**Computed minimum direct gap, volume per atom, lattice parameter c and minimum optical phonon frequency of crystals of space group P31c**

The table lists minimum direct gap, volume per atom, lattice parameter c and minimum optical phonon frequency for 6 crystals of space group P31c. I calculated every value with r2SCAN, running the unnamed code.

\begin{tabular}{lrrrr}
\hline
crystal & minimum direct gap (eV) & volume per atom (Å³) & c (Å) & min. optical phonon at Γ (cm⁻¹) \\
\hline
Ge3As4 & 0.31 & 25.06 & 7.51 & 46 \\
Si3As4 & 0.74 & 23.28 & 7.36 & 59 \\
Ge3P4 & 0.69 & 22.05 & 7.22 & 61 \\
Sn3N4 & 0.71 & 16.90 & 6.59 & 68 \\
Ge3N4 & 2.82 & 12.40 & 5.94 & 118 \\
Si3N4 & 5.40 & 10.45 & 5.62 & 203 \\
\hline
\end{tabular}

In terms of minimum direct gap, the range runs from 0.31 eV for Ge3As4 up to 5.40 eV for Si3N4. Crystals with a larger minimum direct gap mostly have a smaller lattice parameter c, though not in every case. Si3As4 doesn't follow this. Its minimum direct gap is larger than that of Ge3P4 (0.74 eV against 0.69 eV), yet its lattice parameter c, 7.36 Å, is larger than the 7.22 Å of Ge3P4. On average, the minimum direct gap is 2.98 eV for the 3 crystals that contain nitrogen and 0.58 eV for the others.